### Calculated formation energy, density and mean nearest-neighbour distance of crystals that contain aluminium

Included here are 9 crystals that contain aluminium, each with its formation energy, density and mean nearest-neighbour distance. The calculations were carried out in VASP at the PBEsol level.

<table>
<tr><th>crystal</th><th>structure</th><th>formation energy (eV/atom)</th><th>density (g/cm³)</th><th>mean nearest-neighbour distance (Å)</th></tr>
<tr><td>AlIn3P4</td><td>Cmce</td><td>−0.0328</td><td>5.24</td><td>2.595</td></tr>
<tr><td>Al8CoCu2Ru</td><td>I4/mmm</td><td>−0.2312</td><td>4.42</td><td>2.452</td></tr>
<tr><td>Al2InSbAs2</td><td>Imm2</td><td>−0.2474</td><td>4.61</td><td>2.525</td></tr>
<tr><td>Al3Ga2In3N8</td><td>Cm</td><td>−0.6603</td><td>5.63</td><td>1.941</td></tr>
<tr><td>Li3AlGa2S5O</td><td>Cm</td><td>−1.1825</td><td>3.36</td><td>2.292</td></tr>
<tr><td>LuAlN2</td><td>P4/mmm</td><td>−1.4054</td><td>8.59</td><td>2.227</td></tr>
<tr><td>ScAl2N3</td><td>I-4m2</td><td>−1.4940</td><td>3.34</td><td>1.942</td></tr>
<tr><td>YAlO3</td><td>R32</td><td>−3.2243</td><td>4.81</td><td>2.007</td></tr>
<tr><td>LaLuAl2O6</td><td>P-3m1</td><td>−3.2277</td><td>6.26</td><td>1.941</td></tr>
</table>

Crystals with a larger mean nearest-neighbour distance generally also have a higher formation energy, although the pattern is not without exceptions. YAlO3 and Al3Ga2In3N8 go against this tendency. The mean nearest-neighbour distance of YAlO3 is larger (2.007 Å compared with 1.941 Å), but its formation energy, at −3.2243 eV/atom, is lower than the −0.6603 eV/atom of Al3Ga2In3N8. For ScAl2N3 and LaLuAl2O6, the mean nearest-neighbour distance is much the same, 1.942 Å as against 1.941 Å. The formation energy is not: −1.4940 eV/atom for ScAl2N3 and −3.2277 eV/atom for LaLuAl2O6.